## Crystals that contain phosphorus: minimum optical phonon frequency and shear modulus

The table below lists the minimum optical phonon frequency and shear modulus of 9 crystals that contain phosphorus. I calculated all values with GFN1-xTB in tblite.

```
crystal    structure  min. optical phonon at Γ (cm⁻¹)  shear modulus (GPa)
In4As2PN         I-4                               26                18.01
B4SbAsP2         R3m                               82               115.59
Al5As4P          R3m                               39                29.50
Al3AsP2        I-4m2                               82                34.77
AlInP2         P-4m2                               68                28.78
Al3AsP2        P-3m1                              108                39.65
Al5As4P         Imm2                               57                29.96
B5SbAs2P2        R3m                               73               117.89
Al6As5P           Pm                               45                29.36
```

I see a general tendency for the shear modulus to be higher when the minimum optical phonon frequency is higher. It is a tendency, not a law. The rule does not hold for AlInP2 compared with Al5As4P (R3m). Its minimum optical phonon frequency is higher (68 cm⁻¹ versus 39 cm⁻¹), but its shear modulus is lower (28.78 GPa versus 29.50 GPa).